For 6 crystals of space group F-43m, the band gap and volume per atom given below were calculated with BLYP in VASP.

```
crystal	band gap (eV)	volume per atom (Å³)
ZnFeCoSi	0.0	12.799
ZrSiO4	4.9	24.183
SnSiO4	2.6	23.182
TiSiO4	3.8	21.309
HfSiO4	4.8	23.742
BaSrMgWO6	2.8	13.725
```

Ordered by volume per atom, the crystals fall roughly into the same order of band gap. One departure from this trend concerns SnSiO4 and TiSiO4. Although the volume per atom of SnSiO4 is larger (23.182 Å³ versus 21.309 Å³), its band gap is smaller (2.6 eV versus 3.8 eV). Replacing one element by its heavier group neighbours does not shift the volume per atom steadily either way: TiSiO4 21.309 Å³, ZrSiO4 24.183 Å³, HfSiO4 23.742 Å³.